Crystals of space group Cmmm that contain cobalt and their calculated mean nearest-neighbour distance, Young's modulus, density and bulk modulus

In the table below are the mean nearest-neighbour distance, Young's modulus, density and bulk modulus of 11 crystals of space group Cmmm that contain cobalt. These values were not taken from elsewhere but calculated by us with PET-OMat-S in UPET.

```
crystal     mean nearest-neighbour distance (Å)  Young's modulus (GPa)  density (g/cm³)  bulk modulus (GPa)
HfVCo4Si4                                2.3417                 220.02            7.406              182.79
Al6CoRh5                                 2.5547                 234.72            7.696              185.88
CoNiF4                                   2.0347                 107.18            4.539              104.64
TiNb2Co9                                 2.5372                 271.81            8.906              202.71
Co2PtRh                                  2.6265                 219.18           13.268               83.40
Fe2CoNi                                  2.5062                 145.70            8.473              153.66
TiTa2Co9                                 2.5358                 287.90           11.004              219.91
ZrTaCo4Si4                               2.3511                 237.81            7.833              188.39
Fe4Co3Pt                                 2.4748                 151.47           10.160              171.51
NaCoF4                                   1.9660                  63.16            3.325               49.68
CoIr2Sn3                                 2.6950                 179.32           11.428              139.31
```

There is a general tendency for the mean nearest-neighbour distance to be larger where the density is higher, even if not every crystal follows it. Against this trend, Fe4Co3Pt combines a higher density than Al6CoRh5 (10.160 g/cm³ versus 7.696 g/cm³) with a mean nearest-neighbour distance that is smaller (2.4748 Å versus 2.5547 Å). The highest density in the table belongs to Co2PtRh (13.268 g/cm³), and the lowest to NaCoF4 (3.325 g/cm³).